## Band gaps of crystals that contain boron

SCAN calculations in VASP 6.6.1 supplied the band gaps of the 9 crystals that contain boron in the following table. Structural relaxation preceded these calculations and was done with rev-vdW-DF2. The mean atomic mass is fixed by the composition and is not an outcome of the calculations.

```json
[
  {"crystal": "AlB7N8", "structure": "Amm2", "band gap (eV)": 3.47, "mean atomic mass (u)": 13.4},
  {"crystal": "BN", "structure": "P6_3/mmc", "band gap (eV)": 4.00, "mean atomic mass (u)": 12.4},
  {"crystal": "AlBAs2", "structure": "Pmma", "band gap (eV)": 0.00, "mean atomic mass (u)": 46.9},
  {"crystal": "BSbN2", "structure": "P-3m1", "band gap (eV)": 1.64, "mean atomic mass (u)": 40.1},
  {"crystal": "B6SbN5", "structure": "P-62m", "band gap (eV)": 0.21, "mean atomic mass (u)": 21.4},
  {"crystal": "BN", "structure": "P-6m2", "band gap (eV)": 4.81, "mean atomic mass (u)": 12.4},
  {"crystal": "BSbAs2", "structure": "P-3m1", "band gap (eV)": 0.00, "mean atomic mass (u)": 70.6},
  {"crystal": "AlBP2", "structure": "Pmma", "band gap (eV)": 0.00, "mean atomic mass (u)": 24.9},
  {"crystal": "In4B2P3N3", "structure": "P3m1", "band gap (eV)": 0.00, "mean atomic mass (u)": 51.3}
]
```

The mean atomic mass and the band gap broadly run against each other: crystals whose mean atomic mass is higher mostly have a smaller band gap. An exception is BSbN2: its mean atomic mass is higher than that of B6SbN5 (40.1 u against 21.4 u), yet its band gap is larger (1.64 eV against 0.21 eV). The 6 crystals that contain nitrogen have a mean band gap of 2.35 eV, the remainder one of 0.00 eV.